Crystals of space group P-3m1 that contain platinum: calculated lattice parameter c and band gap

This table collects calculated lattice parameter c and band gap for 6 crystals of space group P-3m1 that contain platinum, obtained with LAK in VASP 6.6.1.

| crystal | c (Å) | band gap (eV) |
|---|---|---|
| Cu2Pt3 | 5.160 | 0.00 |
| Li2PtC2 | 5.212 | 0.30 |
| Al3Pt2 | 5.221 | 0.00 |
| Rb2PtC2 | 5.236 | 1.29 |
| Ga3Pt2 | 5.343 | 0.00 |
| Rb2PtSi2 | 6.624 | 0.26 |

The lattice parameter c and the band gap appear unrelated across these crystals. The lattice parameter c ranges from 5.160 Å for Cu2Pt3 to 6.624 Å for Rb2PtSi2.